Listed below are 14 films with (001) faces that contain nickel together with their mean nearest-neighbour distance and surface energy. These quantities were computed with PBE, and the calculations were run in VASP.

```
crystal          crystal structure    film  mean nearest-neighbour distance (Å)  surface energy (J/m²)
Ni3Bi4(001)                   C2/m   5.5 Å                                 2.66                  0.195
CdNiSb4(001)                P2_1/c  13.3 Å                                 2.67                  0.235
KNiS2(001)                    C2/c   7.6 Å                                 2.36                  0.411
NiAsSe(001)                  P2_13  11.8 Å                                 2.39                  0.459
Ni2SiGe(001)                  P2_1   4.7 Å                                 2.36                  0.629
In2Ni3Bi2(001)                C2/m  10.4 Å                                 2.60                  0.681
Al4Ni(001)                    I4/m   7.7 Å                                 2.47                  0.850
NiSi(001)                    P2_13   6.8 Å                                 2.32                  0.878
NiPd2IrGe2(001)              P-4m2  12.9 Å                                 2.50                  1.151
NiCu4(001)                    C2/m  16.3 Å                                 2.50                  1.508
NiRuSiGe(001)                 P2_1   9.5 Å                                 2.37                  1.535
HfNi(001)                     Cmcm   4.1 Å                                 2.49                  1.903
Ni2Cu3(001)                   C2/m   4.0 Å                                 2.44                  2.248
Fe2Ni(001)                  I4/mmm  22.2 Å                                 2.49                  2.486
```

The largest mean nearest-neighbour distance in the table belongs to CdNiSb4(001), with 2.67 Å. The smallest mean nearest-neighbour distance is that of NiSi(001), with 2.32 Å. The surface energy does not follow the mean nearest-neighbour distance in any recognizable way across the crystals listed. NiPd2IrGe2(001) and Fe2Ni(001) have nearly the same mean nearest-neighbour distance, 2.50 Å and 2.49 Å, yet their surface energies differ clearly, at 1.151 J/m² and 2.486 J/m².